Calculated transverse speed of sound and shear modulus of crystals of space group I4mm

This table gives the transverse speed of sound and shear modulus of 10 crystals of space group I4mm, as obtained from r2SCAN calculations carried out in the unnamed code.

```
crystal       transverse speed of sound (km/s)  shear modulus (GPa)
Ti2VC2N                                   6.28                  212
Fe2Si3Ge                                  4.76                  133
Ti2V2Si4As3P                              4.59                  112
Ta2V2Si4As3P                              3.76                  109
Nb2V2Si4As3P                              4.17                  105
TiAlRu                                    3.74                   93
TiAlCu                                    3.61                   70
ScIrSi3                                   2.63                   46
SrPdGe3                                   2.25                   33
BaCa3Cl4F4                                2.49                   21
```

Among the crystals in the table, Ti2VC2N has the highest shear modulus (212 GPa) and BaCa3Cl4F4 has the lowest shear modulus (21 GPa). In most cases, a higher shear modulus goes together with a higher transverse speed of sound. Ta2V2Si4As3P is an exception to this trend: its shear modulus is higher than that of Nb2V2Si4As3P (109 GPa against 105 GPa), yet its transverse speed of sound is lower (3.76 km/s against 4.17 km/s). Averaged over the 4 crystals that contain vanadium, the shear modulus is 134 GPa. For the others, the mean is 66 GPa.